Calculations with LDA in GPAW 26.7.0 were carried out for 13 elemental crystals. The table gives the resulting longitudinal speed of sound and Debye temperature.

| crystal | longitudinal speed of sound (km/s) | elastic Debye temperature (K) |
|---|---|---|
| Pb (fcc) | 2.42 | 113.90 |
| Se (P3_121) | 3.60 | 246.32 |
| Sn (diamond) | 3.64 | 207.70 |
| Hf (P6/mmm) | 3.82 | 255.19 |
| Pd (fcc) | 4.95 | 301.58 |
| W (bcc) | 5.26 | 379.55 |
| Cu (hcp) | 5.28 | 380.77 |
| Nb (Fd-3m) | 5.41 | 304.43 |
| Fe (bcc) | 6.87 | 560.31 |
| Cr (bcc) | 7.77 | 617.61 |
| Si (Cmcm) | 8.19 | 554.68 |
| Si (diamond) | 8.75 | 630.63 |
| C (I4/mmm) | 17.20 | 2043.24 |

In general, the longitudinal speed of sound is higher where the Debye temperature is higher, with some exceptions. The tendency does not hold for Se and Sn: with 246.32 K the Debye temperature of Se is higher than the 207.70 K of Sn, while the longitudinal speed of sound of Se, 3.60 km/s, is lower than that of Sn, 3.64 km/s. At the two ends of the range in longitudinal speed of sound are Pb, with 2.42 km/s, and C, with 17.20 km/s.